Table: shear modulus and density of crystals that contain yttrium

Below are the shear modulus and density of 20 crystals that contain yttrium. All values come from PET-OMAD-S calculations run in UPET 0.3.1.

```
crystal       structure  shear modulus (GPa)  density (g/cm³)
Na3YIn2S6          C2/m                 28.8              3.8
YScAlN3              Cc                 51.5              4.2
YSc2Al2InN6          P1                 52.2              4.5
YSc4N5             Immm                151.2              4.8
YSc2N3             C2/m                141.7              5.0
Li2YSbTe2Se2       P2/m                 22.7              5.3
YScN2          I4_1/amd                131.1              5.3
YScN2              C2/m                131.6              5.3
Y2AlGa3N6            Cm                 59.1              5.3
Y2SeS            P4/mmm                 33.7              5.5
YNbSi2           Pmc2_1                 75.7              5.6
YScCu2           P4/mmm                 36.6              5.9
YZr3B8           P6/mmm                193.9              5.9
YNbBe2Ge2         P-3m1                104.9              6.3
Y2AlInN4           P2/m                 84.8              6.3
Y3ZnAg2           P-3m1                 27.9              6.7
LuY2B6             R-3m                145.2              6.7
YZn5             P6/mmm                 50.1              7.1
Y2GaSn2Bi          Amm2                 19.5              7.6
YHf2B6             R-3m                192.2              9.1
```

Across the table, YHf2B6 is at the top end of the density range with 9.1 g/cm³, and Na3YIn2S6 is at the bottom end with 3.8 g/cm³. No consistent trend links the shear modulus to the density across these crystals. YZr3B8 and YHf2B6 have nearly the same shear modulus (193.9 GPa and 192.2 GPa) but clearly different density (5.9 g/cm³ and 9.1 g/cm³).